The table below gives calculated minimum direct gap and ionisation energy for 13 films with (11-20) faces, obtained with LDA as implemented in PySCF. Before these calculations, all geometries had been optimised using PBE.

```
crystal            crystal structure   film  minimum direct gap (eV)  ionisation energy (eV)
Al2InP3(11-20)                  P3m1  4.0 Å                      2.2                     6.1
Al5AsP4(11-20)                   R3m  7.9 Å                      1.5                     6.0
AlInAs2(11-20)                   R3m  4.2 Å                      1.8                     5.7
Hg2TeSe(11-20)                  P3m1  9.1 Å                      0.7                     5.5
SiC2(11-20)                     P3m1  5.9 Å                      0.5                     5.4
CdSnTe2(11-20)                  R-3m  4.4 Å                      1.3                     5.2
InBP2(11-20)                    P3m1  7.3 Å                      1.0                     5.1
SnPb2Se2S(11-20)                P3m1  4.3 Å                      1.4                     5.0
GeSn4Te4Se(11-20)                R3m  4.4 Å                      0.8                     4.9
InSb(11-20)                 wurtzite  9.4 Å                      0.9                     4.9
SnPbSeS(11-20)                   R3m  8.5 Å                      1.1                     4.9
GeSn2Pb(11-20)                  P3m1  4.6 Å                      0.3                     4.8
SnC(11-20)                      P3m1  3.6 Å                      0.4                     4.4
```

Al2InP3(11-20) has the largest minimum direct gap of all entries, at 2.2 eV. At the other end is GeSn2Pb(11-20), with 0.3 eV. As a rule, though not without exception, a larger minimum direct gap is accompanied by a higher ionisation energy in this set. SnPbSeS(11-20) and SiC2(11-20) go against this tendency. The minimum direct gap of SnPbSeS(11-20) is larger (1.1 eV compared with 0.5 eV), but its ionisation energy, at 4.9 eV, is lower than the 5.4 eV of SiC2(11-20). The 3 crystals that contain aluminium have a mean minimum direct gap of 1.8 eV. For the remaining entries the mean is 0.8 eV.